**Computed values: mean nearest-neighbour distance, minimum optical phonon frequency and lattice parameter b of crystals of space group Pm**

Each row is one of 9 crystals of space group Pm. The mean nearest-neighbour distance, minimum optical phonon frequency and lattice parameter b come from calculations with PBE+D3(BJ). The program was GPAW.

| crystal | mean nearest-neighbour distance (Å) | min. optical phonon at Γ (cm⁻¹) | b (Å) |
|---|---|---|---|
| MoTeSe | 2.6193 | 93.75 | 3.356 |
| TaGaAs2Br2 | 2.5944 | 41.46 | 3.597 |
| ZrHfSe2S2 | 2.5815 | 65.15 | 3.672 |
| Ga2In2TeSe3 | 2.5473 | 42.05 | 3.957 |
| Mo4TeSe7 | 2.5408 | 30.36 | 3.301 |
| GeSnSe2S2 | 2.5264 | 74.40 | 3.630 |
| TaInSe2S2 | 2.5240 | −107.56 | 3.613 |
| HfPtSe2S2 | 2.4826 | 74.31 | 3.654 |
| TaReS4 | 2.4008 | 131.47 | 3.182 |

These crystals show no clear relation between lattice parameter b and minimum optical phonon frequency. Look for negative frequencies first. Each one is an imaginary frequency, and even one is enough to show that the structure is unstable in this form. Whether each crystal can be made is not shown by these calculations. Some exist only on paper.